# Densities of states near the Fermi level for a set of crystals that contain antimony

This table gathers calculated values of densities of states near the Fermi level for 9 crystals that contain antimony. The calculations used PBEsol and were run in ABINIT 10.8.3. We list the mean atomic mass for reference. It follows from the formula.

| crystal | mean atomic mass (u) | DOS within 0.2 eV of the Fermi level (states/eV per atom) |
|---|---|---|
| Mo2SbP (P-6m2) | 86.16 | 0.61 |
| TlSb2P3 (P-6m2) | 90.14 | 0.57 |
| GeSb2Te2Se2 (R-3m) | 104.18 | 0.43 |
| GaSb2P3 (P-6m2) | 67.69 | 0.35 |
| B2SbN (R3m) | 39.35 | 0.20 |
| Al2Ga2SbN3 (Pm) | 44.65 | 0.16 |
| GaSbP2 (R3m) | 63.36 | 0.16 |
| Al2InSbP2 (P3m1) | 58.75 | 0.15 |
| GaBSbN (Pmn2_1) | 54.08 | 0.10 |

In this set, the density of states near the Fermi level spans 0.10 states/eV per atom (GaBSbN) to 0.61 states/eV per atom (Mo2SbP). As a general tendency, the density of states near the Fermi level is higher in crystals whose mean atomic mass is higher. An exception appears for Al2InSbP2 and B2SbN, where Al2InSbP2 has the higher mean atomic mass (58.75 u against 39.35 u) but a lower density of states near the Fermi level (0.15 states/eV per atom against 0.20 states/eV per atom). On average, the density of states near the Fermi level is 0.15 states/eV per atom for the 3 crystals that contain nitrogen and 0.38 states/eV per atom for the others.